Each row is one of 9 boron vacancies. The columns hold maximum atomic spin moment, outward shift of the neighbours and defect formation energy. The values come from PBE calculations run in the unnamed plane-wave code.

| crystal | crystal structure | defect | max. spin moment of an atom (μB) | mean outward shift of neighbours (Å) | defect formation energy (eV) |
|---|---|---|---|---|---|
| Fe2WB3 | Amm2 | B vacancy (site 2 of 4), cell of 35 atoms | 1.68 | -0.03 | 0.8 |
| BN | wurtzite | B vacancy, cell of 47 atoms | 0.35 | 0.14 | 5.4 |
| BPO4 | I-4 | B vacancy, cell of 47 atoms | 0.41 | 0.15 | 11.2 |
| RbBe2BO3F2 | R32 | B vacancy, cell of 35 atoms | 0.64 | 0.12 | 11.4 |
| TiFeB2 | Pmn2_1 | B vacancy (9-fold site), cell of 31 atoms | 1.33 | 0.01 | 2.3 |
| TiMn2B6 | R-3m | B vacancy, cell of 35 atoms | 2.07 | -0.04 | 0.9 |
| FeCoB2 | Pmn2_1 | B vacancy (site 2 of 2), cell of 31 atoms | 1.88 | 0.00 | 1.4 |
| FeNiB2 | Pmn2_1 | B vacancy (next to 2 B, 3 Fe and 4 Ni), cell of 31 atoms | 1.14 | -0.01 | 0.9 |
| GaBO3 | R-3c | B vacancy, cell of 39 atoms | 0.74 | 0.07 | 10.3 |

Where the maximum atomic spin moment is larger, the outward shift of the neighbours is usually smaller. The B vacancy in BPO4 and the B vacancy in BN run against this tendency. The maximum atomic spin moment of the B vacancy in BPO4 is larger, at 0.41 μB against 0.35 μB. Yet its outward shift of the neighbours is larger, at 0.15 Å against 0.14 Å.

The outward shift of the neighbours ranges from -0.04 Å for the B vacancy in TiMn2B6 to 0.15 Å for the B vacancy in BPO4. For the 3 crystals that contain oxygen, the outward shift of the neighbours averages 0.11 Å. For all others it averages 0.01 Å.

The defects carry no charge. Atoms added or removed are taken from or given to the pure elements.